For 8 films with (111) faces, the band gap and electron affinity were calculated with HSE06@PBE using GPAW, and the table gives the results. Before these calculations, all structures had been relaxed with PBEsol.

```
crystal       crystal structure                     film  band gap (eV)  electron affinity (eV)
Mg2Si(111)                    –  15 Å, Mg at the surface            0.9                     2.6
Cs2TeI6(111)              Fm-3m                   13.4 Å            2.0                     4.1
Si(111)                 diamond          6.3 Å, H-capped            2.1                     3.2
Na2O(111)          antifluorite                    9.6 Å            3.0                     1.3
Cs2ZrI6(111)              Fm-3m                   20.0 Å            3.0                     3.1
C(111)                  diamond         12.3 Å, H-capped            3.4                     0.7
Li2Te(111)         antifluorite                   11.2 Å            3.5                     1.5
Li2O(111)          antifluorite                    7.9 Å            4.3                     0.9
```

Of all entries, Li2O(111) reaches the largest band gap (4.3 eV) and Mg2Si(111) the smallest (0.9 eV). As the electron affinity increases, the band gap mostly decreases. The tendency fails for Si(111) and Mg2Si(111). Although Si(111) has the larger electron affinity, 3.2 eV against 2.6 eV, its band gap of 2.1 eV is larger than the 0.9 eV of Mg2Si(111).